The Fermi velocity, density and mean nearest-neighbour distance of 6 crystals of space group P-4m2 were computed with Quantum ESPRESSO 7.5, using PBEsol, and are shown in the following table.

\begin{tabular}{lrrr}
\hline
crystal & mean Fermi velocity (×10⁵ m/s) & density (g/cm³) & mean nearest-neighbour distance (Å) \\
\hline
WSiC2 & 4.0 & 8.367 & 1.94 \\
Ge2SnC & 5.6 & 5.947 & 2.22 \\
Ni2NF & 1.7 & 6.217 & 1.87 \\
Ni2BrN & 2.3 & 6.043 & 1.99 \\
Cu2PF & 6.7 & 5.543 & 2.16 \\
Si3C & 4.0 & 2.748 & 2.05 \\
\hline
\end{tabular}

The density ranges from 2.748 g/cm³ for Si3C to 8.367 g/cm³ for WSiC2. If one sorts the crystals by density, the mean nearest-neighbour distance mostly moves the other way: a higher density tends to come with a smaller mean nearest-neighbour distance. One exception is Ge2SnC. Its density is higher than that of Si3C (5.947 g/cm³ against 2.748 g/cm³), and still its mean nearest-neighbour distance, at 2.22 Å, is larger than that of Si3C, at 2.05 Å.